The table lists 11 crystals that contain zirconium with their volume per atom, density and density of states near the Fermi level. All values come from r2SCAN calculations run in VASP.

| crystal | volume per atom (Å³) | density (g/cm³) | DOS within 0.2 eV of the Fermi level (states/eV per atom) |
|---|---|---|---|
| Zr2TaC2N (I4/mmm) | 12.15 | 9.15 | 0.269 |
| ZrTi2PdSi4 (Pmmm) | 15.19 | 5.55 | 0.568 |
| Zr4WC5 (R-3m) | 12.42 | 8.14 | 0.208 |
| Zr3TaAl2C2 (P3m1) | 16.48 | 6.71 | 0.344 |
| SrCaZrNbO6 (F-43m) | 13.53 | 5.01 | 0.213 |
| ZrTa2C3 (P-3m1) | 11.71 | 11.56 | 0.270 |
| ZrTi5 (P-62m) | 18.39 | 4.98 | 1.006 |
| Zr2Hf2O (P4/mmm) | 18.41 | 10.02 | 0.650 |
| ZrMoSi (P-62m) | 16.82 | 7.09 | 1.014 |
| ZrNbPd2Si4 (Pm) | 15.96 | 6.63 | 0.324 |
| ZrTiC (R3m) | 15.18 | 5.51 | 0.574 |

Now compare the density of states near the Fermi level with the volume per atom. Crystals whose density of states near the Fermi level is higher mostly have a larger volume per atom too. This is a tendency, not a strict rule. ZrTa2C3 and Zr4WC5 break the pattern. The density of states near the Fermi level of ZrTa2C3 is higher: 0.270 states/eV per atom against 0.208 states/eV per atom. But its volume per atom is smaller: 11.71 Å³ against 12.42 Å³. ZrMoSi and Zr2Hf2O are another case. Compare the density of states near the Fermi level first: 1.014 states/eV per atom for ZrMoSi and 0.650 states/eV per atom for Zr2Hf2O. So ZrMoSi has the higher density of states near the Fermi level. Now the volume per atom: 16.82 Å³ for ZrMoSi and 18.41 Å³ for Zr2Hf2O. So the volume per atom of ZrMoSi is smaller, which goes against the tendency. Now split the table. 3 crystals contain titanium. Their mean density of states near the Fermi level is 0.716 states/eV per atom. The others average 0.411 states/eV per atom. In the table, ZrMoSi has the highest density of states near the Fermi level. That value is 1.014 states/eV per atom. At the other end sits Zr4WC5, with 0.208 states/eV per atom.